**Exercise: electron affinity, ionisation energy and band gap of films with (010) faces**

The table lists 9 films with (010) faces together with their electron affinity, ionisation energy and band gap. All values were calculated with PBEsol in CP2K 2026.2. The crystal structures were relaxed beforehand with PBE.

| crystal | crystal structure | film | electron affinity (eV) | ionisation energy (eV) | band gap (eV) |
|---|---|---|---|---|---|
| Sc2GeTe3Se(010) | Imm2 | 5.9 Å | 4.1 | 4.6 | 0.447 |
| MgSn2O3(010) | P2_1/m | 8.0 Å | 3.2 | 4.6 | 1.402 |
| Ga3SbAsP(010) | Cm | 6.2 Å | 4.8 | 5.0 | 0.191 |
| TaTlS3(010) | Pnma | 7.1 Å | 3.9 | 5.9 | 2.022 |
| Si2GeN4(010) | P2_1/m | 6.0 Å | 4.8 | 6.4 | 1.515 |
| HfPbS3(010) | Pnma | 7.6 Å | 4.5 | 6.4 | 1.875 |
| SiO2(010) | Cc | 8.8 Å | 4.9 | 6.7 | 1.791 |
| Zr3HfO8(010) | Immm | 6.9 Å | 3.7 | 7.4 | 3.757 |
| HfTiO4(010) | Pc | 15.0 Å | 4.6 | 7.4 | 2.862 |

There is a general trend between the band gap and the ionisation energy. It is not strict, but a larger band gap mostly means a higher ionisation energy. TaTlS3(010) and SiO2(010) run against this tendency. Although TaTlS3(010) has the larger band gap (2.022 eV, compared with 1.791 eV for SiO2(010)), its ionisation energy of 5.9 eV is lower than the 6.7 eV of SiO2(010). Look at the column for the band gap. Its largest entry, 3.757 eV, is that of Zr3HfO8(010). Its smallest entry, 0.191 eV, is that of Ga3SbAsP(010). Consider only the 3 crystals that contain hafnium. Their mean band gap comes to 2.831 eV. The remaining crystals give a mean of 1.228 eV.